**The static permittivity, electronic permittivity and mean nearest-neighbour distance of crystals of space group P4/mmm that contain chlorine as calculated**

The static permittivity, electronic permittivity and mean nearest-neighbour distance shown in the table for 6 crystals of space group P4/mmm that contain chlorine are not measured but computed, using PBEsol as implemented in the unnamed code. Mean atomic mass is included for comparison, but it comes from the formula and not from the calculations.

| crystal | mean atomic mass (u) | static relative permittivity | electronic relative permittivity | mean nearest-neighbour distance (Å) |
|---|---|---|---|---|
| NaAgCl2 | 50 | 9.7 | 4.02 | 2.745 |
| Li6BrClO2 | 19 | 13.6 | 3.46 | 2.095 |
| Li2BrCl | 32 | 21.9 | 3.31 | 2.621 |
| Cs2BrCl | 95 | 9.1 | 3.08 | 3.604 |
| Cs2PtCl4 | 86 | 5.2 | 2.73 | 2.641 |
| K2BrCl | 48 | 5.7 | 2.50 | 3.204 |

On the whole, the electronic permittivity and the static permittivity rise together: where the electronic permittivity is higher, the static permittivity is mostly higher too, with some exceptions. NaAgCl2 and Li2BrCl run against this tendency. NaAgCl2 has the higher electronic permittivity (4.02 against 3.31), while its static permittivity of 9.7 is lower than the 21.9 of Li2BrCl. Of all the crystals in the table, Li2BrCl has the highest static permittivity, at 21.9, whereas Cs2PtCl4 has the lowest static permittivity, at 5.2.